Lattice parameter b and shear modulus of crystals of space group Cmmm that contain fluorine

Below are 8 crystals of space group Cmmm that contain fluorine with their lattice parameter b and shear modulus. We computed them with PBEsol, using GPAW.

\begin{tabular}{lrr}
\hline
crystal & b (Å) & shear modulus (GPa) \\
\hline
Mg3FeF8 & 6.598 & 39.0 \\
Y2PF3 & 8.554 & 24.5 \\
MgCoF4 & 6.594 & 41.4 \\
ZnCdF4 & 6.997 & 26.7 \\
CdCoF4 & 6.935 & 26.3 \\
MgFeF4 & 6.841 & 33.0 \\
CaCdF4 & 7.284 & 20.5 \\
CaZnF4 & 7.057 & 28.9 \\
\hline
\end{tabular}

Crystals with a higher shear modulus mostly have a smaller lattice parameter b. The trend fails for CaZnF4 and CdCoF4. CaZnF4 has the higher shear modulus of the two, 28.9 GPa against 26.3 GPa. Still, its lattice parameter b is larger, at 7.057 Å against 6.935 Å.

The mean shear modulus is 37.8 GPa for the 3 crystals that contain magnesium and 25.4 GPa for the rest. Across the table, the shear modulus ranges from 20.5 GPa for CaCdF4 to 41.4 GPa for MgCoF4.